## Table of minimum direct gaps: crystals of two elements

For 9 crystals of two elements we calculated the minimum direct gaps with PBE in Elk 10.4.9. The values are set out in the following table. The crystal structures were relaxed beforehand with PBEsol. The mean atomic mass is derived from the formula, not from the calculations.

| crystal | structure | minimum direct gap (eV) | mean atomic mass (u) |
|---|---|---|---|
| CsI | rock salt | 4.06 | 129.91 |
| Na2Se | antifluorite | 2.10 | 41.65 |
| HfO2 | P4_2/nmc | 4.79 | 70.16 |
| HfC | zinc blende | 0.27 | 95.25 |
| OsSe2 | Pnnm | 0.76 | 116.06 |
| MgO | P6_3/mmc | 2.89 | 20.15 |
| KI | rock salt | 4.02 | 83.00 |
| CdS | zinc blende | 1.14 | 72.23 |
| SiSn | zinc blende | 0.68 | 73.40 |

In this table there is no clear relationship between minimum direct gap and mean atomic mass. HfO2 shows the largest minimum direct gap in the table, at 4.79 eV, whilst HfC shows the smallest, at 0.27 eV.